This table holds defect formation energy, outward shift of the neighbours and maximum shift of a host atom for 10 point defects in crystals that contain gallium. The values come from MACE-MPA-0 calculations in MACE 0.3.16.

```
crystal	crystal structure	defect	defect formation energy (eV)	mean outward shift of neighbours (Å)	max. shift of a host atom (Å)
Al2Ga2GeO8	C2/m	Ga vacancy, cell of 25 atoms	9.06	0.12	0.221
AlGa2InO6	R3	In-on-Al antisite, cell of 40 atoms	4.20	0.17	0.229
GaAlN2	R-3m	N vacancy, cell of 27 atoms	3.29	0.00	0.705
GaB4P5	Cm	P-on-B antisite (site 4 of 4), cell of 30 atoms	1.64	0.18	0.201
Al2GaAs2P	P3m1	As-on-Ga antisite, cell of 24 atoms	1.59	0.05	0.062
Lu2AlGaB8	Amm2	B vacancy (site 1 of 5), cell of 23 atoms	1.57	0.12	0.212
GaInSbP	P3m1	In-on-Sb antisite, cell of 36 atoms	0.98	-0.02	0.131
NbVGa6	C2/m	Ga vacancy (next to 8 Ga, 2 Nb and 2 V), cell of 23 atoms	0.92	-0.04	0.107
AlGa5As3P3	Cm	As-on-P antisite (site 1 of 3), cell of 36 atoms	0.15	0.07	0.084
GaAlSb2	R3m	Ga-on-Al antisite, cell of 28 atoms	0.02	0.00	0.006
```

The maximum shift of a host atom is largest for the N vacancy in GaAlN2 (0.705 Å) and smallest for the Ga-on-Al antisite in GaAlSb2 (0.006 Å). Defect formation energy and maximum shift of a host atom mostly rise together here. Compare the Ga vacancy in Al2Ga2GeO8 and the N vacancy in GaAlN2: the defect formation energy is 9.06 eV against 3.29 eV, the maximum shift of a host atom 0.221 Å against 0.705 Å, so the Ga vacancy in Al2Ga2GeO8 combines a higher defect formation energy with a maximum shift of a host atom that is smaller. Only neutral defects are considered, and atoms are exchanged with the pure elements in computing their energies.